Density of states near the Fermi level and Fermi velocity of crystals of two elements

I calculated the density of states near the Fermi level and Fermi velocity of 13 crystals of two elements with WC, using FLEUR, and the values are collected in the table below. I should mention that the geometries were relaxed beforehand with PBEsol. I added the mean atomic mass for comparison, but it comes straight from the formula rather than from the calculations.

```json
[
  {"crystal": "TiNb", "structure": "Cmmm", "mean atomic mass (u)": 70.4, "DOS within 0.2 eV of the Fermi level (states/eV per atom)": 1.66, "mean Fermi velocity (×10⁵ m/s)": 3.7},
  {"crystal": "NiMo2", "structure": "P-3m1", "mean atomic mass (u)": 83.5, "DOS within 0.2 eV of the Fermi level (states/eV per atom)": 1.09, "mean Fermi velocity (×10⁵ m/s)": 3.7},
  {"crystal": "CoIr", "structure": "P3m1", "mean atomic mass (u)": 125.6, "DOS within 0.2 eV of the Fermi level (states/eV per atom)": 1.07, "mean Fermi velocity (×10⁵ m/s)": 3.5},
  {"crystal": "TiPt", "structure": "Pmma", "mean atomic mass (u)": 121.5, "DOS within 0.2 eV of the Fermi level (states/eV per atom)": 0.99, "mean Fermi velocity (×10⁵ m/s)": 3.4},
  {"crystal": "CrB", "structure": "Cmcm", "mean atomic mass (u)": 31.4, "DOS within 0.2 eV of the Fermi level (states/eV per atom)": 0.67, "mean Fermi velocity (×10⁵ m/s)": 3.4},
  {"crystal": "NiSb", "structure": "rock salt", "mean atomic mass (u)": 90.2, "DOS within 0.2 eV of the Fermi level (states/eV per atom)": 0.63, "mean Fermi velocity (×10⁵ m/s)": 8.9},
  {"crystal": "CaTl3", "structure": "Cu3Au type", "mean atomic mass (u)": 163.3, "DOS within 0.2 eV of the Fermi level (states/eV per atom)": 0.55, "mean Fermi velocity (×10⁵ m/s)": 8.9},
  {"crystal": "CuSn3", "structure": "Cu3Au type", "mean atomic mass (u)": 104.9, "DOS within 0.2 eV of the Fermi level (states/eV per atom)": 0.44, "mean Fermi velocity (×10⁵ m/s)": 8.5},
  {"crystal": "AlTe", "structure": "rock salt", "mean atomic mass (u)": 77.3, "DOS within 0.2 eV of the Fermi level (states/eV per atom)": 0.43, "mean Fermi velocity (×10⁵ m/s)": 10.2},
  {"crystal": "BePd", "structure": "CsCl type", "mean atomic mass (u)": 57.7, "DOS within 0.2 eV of the Fermi level (states/eV per atom)": 0.40, "mean Fermi velocity (×10⁵ m/s)": 6.0},
  {"crystal": "Cu3Au", "structure": "R-3m", "mean atomic mass (u)": 96.9, "DOS within 0.2 eV of the Fermi level (states/eV per atom)": 0.30, "mean Fermi velocity (×10⁵ m/s)": 10.5},
  {"crystal": "SnP", "structure": "I4mm", "mean atomic mass (u)": 74.8, "DOS within 0.2 eV of the Fermi level (states/eV per atom)": 0.25, "mean Fermi velocity (×10⁵ m/s)": 13.6},
  {"crystal": "LuH2", "structure": "fluorite", "mean atomic mass (u)": 59.0, "DOS within 0.2 eV of the Fermi level (states/eV per atom)": 0.19, "mean Fermi velocity (×10⁵ m/s)": 7.2}
]
```

Where the density of states near the Fermi level is higher, the Fermi velocity is mostly lower. One case that goes against this is AlTe and LuH2: AlTe has the higher density of states near the Fermi level of the two (0.43 states/eV per atom against 0.19 states/eV per atom), yet its Fermi velocity of 10.2 ×10⁵ m/s is higher than the 7.2 ×10⁵ m/s of LuH2. The spread in density of states near the Fermi level is set by TiNb, at 1.66 states/eV per atom, and LuH2, at 0.19 states/eV per atom.